**Crystals of space group P-3m1: minimum optical phonon frequency, Poisson's ratio and longitudinal speed of sound**

The following 12 crystals of space group P-3m1 were calculated with MACE-MPA-0 in MACE, and the table gives their minimum optical phonon frequency, Poisson's ratio and longitudinal speed of sound. Mean atomic masses follow from the formula of each crystal and are not results of the calculations.

| crystal | min. optical phonon at Γ (cm⁻¹) | Poisson's ratio | longitudinal speed of sound (km/s) | mean atomic mass (u) |
|---|---|---|---|---|
| VMoAs2 | 180.61 | 0.2281 | 6.3 | 74.18 |
| W2TeO9 | 72.56 | 0.2431 | 7.3 | 53.27 |
| Ba2SrHf3O9 | -67.86 | 0.2490 | 6.1 | 69.45 |
| Y2InN3 | 76.72 | 0.2627 | 6.4 | 55.78 |
| Pb6SeS5 | 15.68 | 0.2859 | 3.3 | 123.54 |
| Ba3Nb2PbO9 | -103.30 | 0.2943 | 4.9 | 63.27 |
| NbVN2 | 118.25 | 0.3046 | 8.4 | 42.97 |
| TiNbC2 | 84.59 | 0.3052 | 8.3 | 41.20 |
| NiCu3Pt2 | 45.35 | 0.3273 | 4.5 | 106.58 |
| LaYTi2O6 | 60.50 | 0.3588 | 6.4 | 41.95 |
| LuScO3 | 68.91 | 0.3889 | 5.3 | 53.58 |
| Ni6Cu2AuSn3 | 41.95 | 0.4163 | 4.3 | 86.03 |

A higher longitudinal speed of sound mostly goes with a lower mean atomic mass in this set. A counterexample is VMoAs2 against Ba3Nb2PbO9: its longitudinal speed of sound is higher (6.3 km/s against 4.9 km/s), but its mean atomic mass of 74.18 u is higher than the 63.27 u of Ba3Nb2PbO9. Averaged over the 3 crystals that contain niobium, the longitudinal speed of sound is 7.2 km/s, against 5.5 km/s for the remaining crystals.

Phonon frequencies are tabulated with imaginary values given a negative sign. Where a negative frequency appears, the structure is not stable in the form considered.